## Crystals of space group P31m: computed elastic constant C12, elastic constant C13 and elastic constant C11

Calculations with PET-OMAD-S, carried out in UPET, give the elastic constant C12, elastic constant C13 and elastic constant C11 of the 12 crystals of space group P31m listed below.

\begin{tabular}{lrrr}
\hline
crystal & C12 (GPa) & C13 (GPa) & C11 (GPa) \\
\hline
TaWCN & 198 & 181.04 & 605 \\
TaNbCN & 166 & 161.36 & 479 \\
TiTaN & 140 & 150.72 & 383 \\
Ta5NbC3 & 111 & 141.45 & 410 \\
Ca3Zn2CdSe3S3 & 40 & 42.02 & 61 \\
Cd6TeSe2S3 & 45 & 38.96 & 73 \\
Zn3Hg3TeSe2S3 & 46 & 38.95 & 82 \\
AlGa2In3P6 & 51 & 38.10 & 117 \\
Zn6Te2SeS3 & 45 & 35.07 & 102 \\
Be5CdTe6 & 38 & 26.34 & 97 \\
Zn2CdSn3Se3S3 & 26 & 25.76 & 54 \\
Mg5ZnTe6 & 30 & 24.65 & 54 \\
\hline
\end{tabular}

In most cases, a crystal with a higher elastic constant C12 also has a higher elastic constant C11. An exception to the tendency is found in Cd6TeSe2S3 and Be5CdTe6, where the elastic constant C12 is higher for Cd6TeSe2S3 (45 GPa versus 38 GPa) while the elastic constant C11 of Cd6TeSe2S3 is lower (73 GPa versus 97 GPa). Taken on their own, the 4 crystals that contain tantalum give a mean elastic constant C11 of 469 GPa, against 80 GPa for the rest.